Results on gap between filled and empty levels and maximum atomic spin moment for manganese-doped crystals

The table below lists gap between filled and empty levels and maximum atomic spin moment for 10 manganese-doped crystals, all calculated at the PBE level with Quantum ESPRESSO 7.5.

```
crystal,crystal structure,defect,gap between filled and empty levels (eV),max. spin moment of an atom (μB)
GaN,wurtzite,"Mn-doped, cell of 36 atoms",0.000,3.130
GaAlN2,P3m1,"Mn-doped, cell of 32 atoms",0.000,3.115
CdS,wurtzite,"Mn-doped, cell of 36 atoms",0.821,4.092
Rh2S3,R-3c,"Mn-doped, cell of 30 atoms",0.000,2.150
ScZnInO4,Imma,"Mn-doped, cell of 28 atoms",0.092,3.300
CuAgS,Cmcm,"Mn-doped, +1.5% biaxial strain in the (001) plane, cell of 24 atoms",0.266,3.485
ScF3,ReO3 type,"Mn-doped, cell of 32 atoms",0.000,3.334
Ru4Si3Ge,R3,"Mn-doped, cell of 32 atoms",0.000,1.104
ZnCdHgS3,P3m1,"Mn-doped, +2% biaxial strain in the (0001) plane, cell of 24 atoms",0.328,4.104
MgZn2O3,Imm2,"Mn-doped, cell of 30 atoms",0.160,3.871
```

- With some exceptions, the crystals whose gap between filled and empty levels is larger also show a larger maximum atomic spin moment.
- The trend does not hold for Mn-doped CdS and Mn-doped ZnCdHgS3. Although Mn-doped CdS has the larger gap between filled and empty levels (0.821 eV against 0.328 eV), its maximum atomic spin moment is smaller: 4.092 μB against 4.104 μB.
- Taking the 3 crystals that contain zinc separately, their mean maximum atomic spin moment is 3.758 μB, and that of the others 2.916 μB.